Below are the gap between filled and empty levels, substitution energy and maximum atomic spin moment of 9 point defects in crystals that contain nitrogen. They were calculated with PBE. The program was VASP.

| crystal | crystal structure | defect | gap between filled and empty levels (eV) | substitution energy (eV) | max. spin moment of an atom (μB) |
|---|---|---|---|---|---|
| B4P3N | P-43m | O-doped, cell of 32 atoms | 0.000 | -0.06 | 0.27 |
| Si5GeN8 | I-4 | Sb-doped, cell of 28 atoms | 0.000 | 5.86 | 0.18 |
| Hf3Ge3N8 | P-6 | Al-doped, cell of 28 atoms | 0.000 | -1.16 | 0.14 |
| Nb3Ga3N8 | Pm | Zn-doped, cell of 28 atoms | 0.000 | 1.96 | 0.11 |
| TaNO | P2_1/c | C-doped, cell of 24 atoms | 0.000 | 3.84 | 0.23 |
| ScAl3N4 | Cm | Ca-doped, cell of 32 atoms | 0.236 | 3.89 | 0.36 |
| AlN | wurtzite | C-doped, cell of 36 atoms | 0.240 | 4.73 | 0.28 |
| GeSn2N4 | Pm | C-doped, cell of 28 atoms | 0.286 | 2.69 | 0.39 |
| Li16Nb2N8O | R-3 | S-doped, cell of 27 atoms | 0.309 | 0.98 | 0.27 |

C-doped GeSn2N4 has the largest maximum atomic spin moment in the table, at 0.39 μB. Zn-doped Nb3Ga3N8 has the smallest, at 0.11 μB. Where the maximum atomic spin moment is larger, the gap between filled and empty levels is usually larger too. Compare Ca-doped ScAl3N4 with S-doped Li16Nb2N8O. The maximum atomic spin moment is larger for Ca-doped ScAl3N4 (0.36 μB against 0.27 μB). The gap between filled and empty levels is smaller for Ca-doped ScAl3N4 (0.236 eV against 0.309 eV). This runs against the tendency.

Every defect is neutral. The pure elements serve as the source and sink of the exchanged atoms.